# Density of states near the Fermi level, surface energy and mean nearest-neighbour distance of films with (010) faces that contain nickel

Below are the density of states near the Fermi level, surface energy and mean nearest-neighbour distance for 10 films with (010) faces that contain nickel. All values were calculated with LDA using SIESTA 5.4.2.

\begin{tabular}{lrrrrr}
\hline
crystal & crystal structure & film & DOS within 0.2 eV of the Fermi level (states/eV per atom) & surface energy (J/m²) & mean nearest-neighbour distance (Å) \\
\hline
VNi2(010) & Immm & 3.5 Å & 2.1 & 3.7 & 2.3549 \\
CoNiSi2(010) & Pmn2\_1 & 10.4 Å & 0.7 & 3.2 & 2.2468 \\
FeNiPd(010) & Imm2 & 8.8 Å & 1.1 & 2.9 & 2.4536 \\
NiPtSi2(010) & Pmc2\_1 & 5.9 Å & 0.6 & 2.6 & 2.2929 \\
ZrNiSi2(010) & Pmn2\_1 & 17.2 Å & 0.4 & 2.5 & 2.4128 \\
NiPtSiGe(010) & Pmc2\_1 & 11.8 Å & 0.5 & 2.2 & 2.3246 \\
NiPdSi2(010) & Pmn2\_1 & 10.9 Å & 0.3 & 2.2 & 2.3160 \\
TiNiGe2(010) & Pmn2\_1 & 11.5 Å & 0.5 & 1.5 & 2.4445 \\
NiPtGe2(010) & P2\_1/m & 3.6 Å & 0.5 & 1.5 & 2.4041 \\
ZnNiS4(010) & P2\_1/c & 11.4 Å & 0.5 & 0.6 & 2.1762 \\
\hline
\end{tabular}

On the whole, the density of states near the Fermi level is higher where the surface energy is higher. The tendency does not hold for NiPdSi2(010) and ZnNiS4(010): NiPdSi2(010) has the higher surface energy, 2.2 J/m² against 0.6 J/m², but a lower density of states near the Fermi level, 0.3 states/eV per atom against 0.5 states/eV per atom. Another case to look at is ZrNiSi2(010) compared with TiNiGe2(010). Although ZrNiSi2(010) has the higher surface energy of the two, at 2.5 J/m² against 1.5 J/m², its density of states near the Fermi level is lower: 0.4 states/eV per atom for ZrNiSi2(010), 0.5 states/eV per atom for TiNiGe2(010). For the density of states near the Fermi level, the extremes are VNi2(010) at 2.1 states/eV per atom and NiPdSi2(010) at 0.3 states/eV per atom.